For each of 9 crystals that contain arsenic, the estimated Vickers hardness, Debye temperature and volume per atom given in the table were obtained from SevenNet-l3i5 calculations carried out with SevenNet 0.13.0.

| crystal | structure | estimated Vickers hardness (GPa) | elastic Debye temperature (K) | volume per atom (Å³) |
|---|---|---|---|---|
| Al4Sb2AsP | R3m | 3.9 | 297.33 | 26.034 |
| Al5InSb2As4 | C222 | 3.7 | 271.98 | 26.945 |
| B3AsP2 | Cmc2_1 | 12.6 | 672.29 | 12.405 |
| In6As4PN | Pmm2 | 3.7 | 237.25 | 26.259 |
| Al2GaBAs4 | Cm | 4.6 | 320.13 | 21.091 |
| GaInAs2 | P3m1 | 3.7 | 241.67 | 26.781 |
| Al2InAsP2 | P3m1 | 4.9 | 348.38 | 23.370 |
| AlB2As3 | Imm2 | 6.6 | 399.70 | 16.149 |
| Al3InSb2As2 | Pmm2 | 3.1 | 237.52 | 28.526 |

An inverse relation between estimated Vickers hardness and volume per atom is apparent. Crystals whose estimated Vickers hardness is higher generally have a smaller volume per atom, though not in every case. An exception is Al2InAsP2. Its estimated Vickers hardness (4.9 GPa) is higher than that of Al2GaBAs4 (4.6 GPa), yet its volume per atom, 23.370 Å³, is larger than the 21.091 Å³ of Al2GaBAs4. With a volume per atom of 28.526 Å³, Al3InSb2As2 stands at the top of the set. B3AsP2 stands at the bottom, with 12.405 Å³. The mean volume per atom is 16.548 Å³ for the 3 entries that contain boron and 26.319 Å³ for all other entries.